### Maximum shift of a host atom, defect formation energy and outward shift of the neighbours of point defects in crystals that contain niobium

Calculated maximum shift of a host atom, defect formation energy and outward shift of the neighbours for 10 point defects in crystals that contain niobium. Method: MACE-MPA-0. Code: MACE.

| crystal | crystal structure | defect | max. shift of a host atom (Å) | defect formation energy (eV) | mean outward shift of neighbours (Å) |
|---|---|---|---|---|---|
| Ta7Nb | Im-3m | Nb vacancy, cell of 31 atoms | 0.1 | 3.04 | -0.069 |
| Nb4AsP3 | Cm | Nb vacancy (site 2 of 4), cell of 23 atoms | 0.1 | 2.87 | -0.046 |
| Ta2NbN3 | P-62c | Ta-on-Nb antisite, cell of 36 atoms | 0.0 | -0.16 | -0.022 |
| Ta5NbN3 | Cm | Nb-on-Ta antisite (site 3 of 3), cell of 27 atoms | 0.0 | 0.06 | 0.028 |
| Rb3NbO8 | I-42m | Rb vacancy (8-fold site), cell of 23 atoms | 0.1 | 3.06 | 0.044 |
| NbInSi2O8 | I-4m2 | Si vacancy (site 2 of 2), cell of 35 atoms | 0.2 | 13.35 | 0.064 |
| Nb2WCN2 | Amm2 | W vacancy, cell of 29 atoms | 0.1 | 0.28 | 0.099 |
| ScNbInC | P6_3mc | Nb vacancy, cell of 31 atoms | 0.1 | 3.65 | 0.103 |
| Nb2CO | Imm2 | Nb vacancy (next to 4 C and 2 O), cell of 35 atoms | 0.2 | 1.65 | 0.114 |
| KNbO3 | Amm2 | O vacancy (6-fold site), cell of 29 atoms | 0.4 | 4.52 | 0.303 |

The defect formation energy of the Si vacancy in NbInSi2O8 is the highest here, 13.35 eV. That of the Ta-on-Nb antisite in Ta2NbN3 is the lowest, -0.16 eV. Crystals with a larger maximum shift of a host atom mostly have a higher defect formation energy too. Not without exceptions. The Nb vacancy in Nb2CO and the Nb vacancy in ScNbInC go against this. Maximum shift of a host atom: 0.2 Å for the Nb vacancy in Nb2CO, 0.1 Å for the Nb vacancy in ScNbInC. Defect formation energy: 1.65 eV for the Nb vacancy in Nb2CO, 3.65 eV for the Nb vacancy in ScNbInC. So the Nb vacancy in Nb2CO has the larger maximum shift of a host atom but the lower defect formation energy.

The defects are neutral. Their energies are for atoms exchanged with the pure elements.